### Work function and maximum atomic spin moment of films with (110) faces

Using VASP 6.6.1 with PBE, I calculated the work function and maximum atomic spin moment of 9 films with (110) faces, as listed below.

```json
[
  {"crystal": "CrAu4(110)", "crystal structure": "I4/m", "film": "4.6 Å", "work function (eV)": 5.098, "max. spin moment of an atom (μB)": 3.63},
  {"crystal": "CoNiCuIr(110)", "crystal structure": "Pmm2", "film": "4.2 Å", "work function (eV)": 5.076, "max. spin moment of an atom (μB)": 1.81},
  {"crystal": "CoNi2Cu3(110)", "crystal structure": "Pmmm", "film": "4.1 Å", "work function (eV)": 4.884, "max. spin moment of an atom (μB)": 1.84},
  {"crystal": "FeCo(110)", "crystal structure": "CsCl type", "film": "10.0 Å", "work function (eV)": 4.805, "max. spin moment of an atom (μB)": 2.86},
  {"crystal": "Co2RhRu(110)", "crystal structure": "P4/mmm", "film": "3.7 Å", "work function (eV)": 4.746, "max. spin moment of an atom (μB)": 1.66},
  {"crystal": "Fe2CoPd(110)", "crystal structure": "P4/mmm", "film": "5.8 Å", "work function (eV)": 4.682, "max. spin moment of an atom (μB)": 3.01},
  {"crystal": "MnPtSb(110)", "crystal structure": "half-Heusler", "film": "11.0 Å", "work function (eV)": 4.546, "max. spin moment of an atom (μB)": 3.97},
  {"crystal": "Co(110)", "crystal structure": "fcc", "film": "13.7 Å", "work function (eV)": 4.403, "max. spin moment of an atom (μB)": 1.84},
  {"crystal": "TiNb(110)", "crystal structure": "–", "film": "9 Å, Ti at the surface", "work function (eV)": 4.001, "max. spin moment of an atom (μB)": 0.54}
]
```

CrAu4(110) had the largest work function in the table (5.098 eV), and TiNb(110) had the smallest work function (4.001 eV). In this table the work function and the maximum atomic spin moment showed no clear relation. CrAu4(110) and CoNiCuIr(110) had nearly the same work function (5.098 eV and 5.076 eV) but clearly different maximum atomic spin moment: 3.63 μB against 1.81 μB.